**Summary of Young's modulus, volume per atom and elastic constant C33 for crystals of space group P-3c1**

Calculated values of Young's modulus, volume per atom and elastic constant C33 are given below for 8 crystals of space group P-3c1. All calculations used MACE-MPA-0 and were run in MACE.

| crystal | Young's modulus (GPa) | volume per atom (Å³) | C33 (GPa) |
|---|---|---|---|
| CaGa2Si2O8 | 106 | 13.8 | 143.38 |
| MgSc2Si2O8 | 76 | 13.4 | 133.21 |
| CaSc2Si2O8 | 74 | 14.9 | 114.97 |
| CaIn2Si2O8 | 71 | 15.3 | 112.13 |
| BaSc2Si2O8 | 66 | 17.1 | 104.84 |
| Sc2CdSi2O8 | 63 | 14.7 | 109.72 |
| Mg4Ta2S9 | 44 | 20.4 | 118.51 |
| Mg4Ta2Se9 | 42 | 23.7 | 85.82 |

There is a general tendency for the Young's modulus to be lower where the volume per atom is larger. CaIn2Si2O8 and Sc2CdSi2O8 are an exception: the volume per atom of CaIn2Si2O8 is larger (15.3 Å³ against 14.7 Å³), but its Young's modulus of 71 GPa is higher than that of Sc2CdSi2O8 (63 GPa). The volume per atom ranges from 13.4 Å³ for MgSc2Si2O8 to 23.7 Å³ for Mg4Ta2Se9.